Computed effective electron mass, band gap and effective hole mass for crystals that contain tellurium

This table covers 6 crystals that contain tellurium. Its columns give the effective electron mass, band gap and effective hole mass, computed with PBEsol using GPAW with local orbitals. The geometries were fixed in advance. They had been relaxed with r2SCAN.

\begin{tabular}{lrrrr}
\hline
crystal & structure & electron mass (mₑ) & band gap (eV) & hole mass (mₑ) \\
\hline
Be4Te3Se & P-4m2 & 0.3 & 2.874 & 0.3 \\
Cd2Pb2Te3Se & P3m1 & 0.3 & 1.150 & 1.0 \\
Zn5Te4Se & Cm & 0.1 & 1.047 & 0.2 \\
Mg2Cd2Te2SeS & Pmm2 & 0.1 & 1.023 & 0.3 \\
AlAgSnTe4 & I-4 & 0.4 & 0.651 & 0.2 \\
ZnCd2Te2Se & Imm2 & 0.1 & 0.496 & 0.1 \\
\hline
\end{tabular}

In the table, Be4Te3Se has the largest band gap. That value is 2.874 eV. At the other end sits ZnCd2Te2Se, with 0.496 eV. Now compare the band gap with the effective hole mass. Crystals whose band gap is larger mostly have a larger effective hole mass too. This is a tendency, not a strict rule. Compare Be4Te3Se with Cd2Pb2Te3Se. The band gap is 2.874 eV for Be4Te3Se and 1.150 eV for Cd2Pb2Te3Se. The effective hole mass is 0.3 mₑ for Be4Te3Se and 1.0 mₑ for Cd2Pb2Te3Se. So here the trend breaks, since the effective hole mass of Be4Te3Se is smaller.